Using VASP 6.6.1 at the PBE+D3(BJ) level, we computed the mean nearest-neighbour distance and density of 10 crystals that contain hafnium. The table collects these results. The mean atomic mass in the table is not a result of the calculations. It follows from the formula alone. Not all of these crystals need be possible to make. The calculations do not settle that question, and some entries exist only on paper.

| crystal | structure | mean atomic mass (u) | mean nearest-neighbour distance (Å) | density (g/cm³) |
|---|---|---|---|---|
| HfW3Te2Se6 | Pmm2 | 121.59 | 2.5979 | 9.247 |
| HfPt3Se7S | Pm | 112.38 | 2.5054 | 8.826 |
| Hf2TeSe3 | Pm | 120.25 | 2.6941 | 7.825 |
| HfPt2S6 | C2/m | 84.56 | 2.4142 | 7.292 |
| HfTeS | C2/m | 112.72 | 2.6453 | 7.275 |
| ZrHf3Se7S | Cm | 100.96 | 2.6243 | 6.997 |
| HfMoS4 | R3m | 67.11 | 2.4723 | 5.869 |
| HfTi2WS8 | P-6m2 | 59.55 | 2.4509 | 5.250 |
| HfTi3S8 | P-3m1 | 48.21 | 2.4299 | 4.249 |
| HfCl2F2 | Cmmm | 57.48 | 2.1784 | 3.623 |

No crystal in the table exceeds Hf2TeSe3 in mean nearest-neighbour distance (2.6941 Å), and none falls below HfCl2F2 (2.1784 Å). In most cases, the crystal with the larger mean nearest-neighbour distance also has the higher mean atomic mass. The tendency does not hold for HfTeS and HfW3Te2Se6. The mean nearest-neighbour distance of HfTeS is larger, 2.6453 Å against 2.5979 Å, but its mean atomic mass, 112.72 u, is lower than that of HfW3Te2Se6, 121.59 u.